This table covers 12 crystals of space group I4/m. It gives their band gaps, calculated with TPSS. The program was VASP. The atomic positions and cells were relaxed with PBEsol before this step. Unlike the other columns, the mean atomic mass follows from the formula.

```json
[
  {"crystal": "MnCrFe8Si2B4", "band gap (eV)": 0.0, "mean atomic mass (u)": 41},
  {"crystal": "Sr2RuSnO6", "band gap (eV)": 0.0, "mean atomic mass (u)": 49},
  {"crystal": "In2Te5", "band gap (eV)": 0.8, "mean atomic mass (u)": 124},
  {"crystal": "MoTeO6", "band gap (eV)": 0.9, "mean atomic mass (u)": 40},
  {"crystal": "Lu2AlBiO6", "band gap (eV)": 1.2, "mean atomic mass (u)": 68},
  {"crystal": "Sr2NbBiO6", "band gap (eV)": 2.2, "mean atomic mass (u)": 57},
  {"crystal": "Ba2NbBiO6", "band gap (eV)": 2.3, "mean atomic mass (u)": 67},
  {"crystal": "Sr2ZrTiO6", "band gap (eV)": 2.8, "mean atomic mass (u)": 41},
  {"crystal": "Lu2YAlO6", "band gap (eV)": 2.9, "mean atomic mass (u)": 56},
  {"crystal": "Sr2MgWO6", "band gap (eV)": 3.2, "mean atomic mass (u)": 48},
  {"crystal": "Lu2ScAlO6", "band gap (eV)": 3.6, "mean atomic mass (u)": 52},
  {"crystal": "Sr2ZrHfO6", "band gap (eV)": 4.0, "mean atomic mass (u)": 54}
]
```

There is no clear link between the mean atomic mass and the band gap in these data.